### Calculated formation energy, mean nearest-neighbour distance and density of states near the Fermi level of crystals that contain zirconium

Using VASP with r2SCAN, the formation energy, mean nearest-neighbour distance and density of states near the Fermi level were calculated for 13 crystals that contain zirconium, and the results are collected below.

```
crystal	structure	formation energy (eV/atom)	mean nearest-neighbour distance (Å)	DOS within 0.2 eV of the Fermi level (states/eV per atom)
ZrAlInC	P-6m2	-0.35	2.4103	0.51
ZrWN	P4/nmm	-0.23	2.2167	0.89
ZrTi2C3	Immm	-0.98	2.1973	0.13
ZrNb2CN2	Imm2	-1.28	2.2100	0.32
ZrGe	rock salt	-0.85	2.7374	0.22
ZrRu2Sn	Heusler	-0.66	2.7882	0.09
ZrHf5O2	C2	-1.52	2.2364	0.29
ZrNbGe2O6	Amm2	-2.22	1.9253	0.35
Zr2Cu	I4/mmm	-0.14	2.8534	0.55
Zr5C2N3	R-3m	-1.67	2.3054	0.24
ZrTaNbSi6	P2	-0.49	2.5922	0.21
ZrNi2Si2	I4/mmm	-0.85	2.3810	0.54
ZrTiNbN3	Imm2	-1.69	2.1743	0.38
```

Crystals with a larger mean nearest-neighbour distance tend to have a higher formation energy as well. The tendency does not hold for ZrGe and ZrWN. Although ZrGe has a larger mean nearest-neighbour distance (2.7374 Å, against 2.2167 Å for ZrWN), its formation energy of −0.85 eV/atom is lower than the −0.23 eV/atom of ZrWN. A mean formation energy of −1.42 eV/atom is found for the 4 entries that contain niobium, as against −0.81 eV/atom for the others. Although their mean nearest-neighbour distance is almost equal, at 2.2167 Å for ZrWN and 2.2364 Å for ZrHf5O2, the two differ markedly in formation energy: −0.23 eV/atom against −1.52 eV/atom.